We calculated the change in volume per atom and distance to the site's neighbours of 9 point defects in crystals that contain oxygen with MACE-MPA-0, using MACE, and collected the results in the table below.

```json
[
  {"crystal": "MgSiO3", "crystal structure": "Cmcm", "defect": "16.7% Bi", "change in volume (%)": 28.0, "mean distance to neighbours (Å)": 2.4521},
  {"crystal": "LaTaO4", "crystal structure": "Cmc2_1", "defect": "Cl-doped, cell of 24 atoms", "change in volume (%)": 4.2, "mean distance to neighbours (Å)": 2.4891},
  {"crystal": "TiO2", "crystal structure": "P6_222", "defect": "Cl-doped, cell of 27 atoms", "change in volume (%)": 2.9, "mean distance to neighbours (Å)": 2.3879},
  {"crystal": "BaZrO3", "crystal structure": "R-3m", "defect": "25% Bi, −2% biaxial strain in the (111) plane", "change in volume (%)": 1.9, "mean distance to neighbours (Å)": 2.1827},
  {"crystal": "HfTi3O8", "crystal structure": "P2/m", "defect": "6.25% F", "change in volume (%)": 1.6, "mean distance to neighbours (Å)": 2.1519},
  {"crystal": "W3MoO12", "crystal structure": "P4mm", "defect": "Nb-doped, cell of 32 atoms", "change in volume (%)": 1.0, "mean distance to neighbours (Å)": 1.9452},
  {"crystal": "Nb3S2O2", "crystal structure": "Pm", "defect": "12.5% P", "change in volume (%)": 1.0, "mean distance to neighbours (Å)": 2.4515},
  {"crystal": "Bi2SeO2", "crystal structure": "I4/mmm", "defect": "Gd-doped, cell of 25 atoms", "change in volume (%)": 0.2, "mean distance to neighbours (Å)": 2.3325},
  {"crystal": "BaTiO3", "crystal structure": "Amm2", "defect": "K-doped, cell of 30 atoms", "change in volume (%)": -0.8, "mean distance to neighbours (Å)": 2.8988}
]
```

The change in volume per atom ranged from −0.8 % for K-doped BaTiO3 to 28.0 % for MgSiO3 with 16.7% Bi. The values gave no indication of a clear link between the change in volume per atom and the distance to the site's neighbours.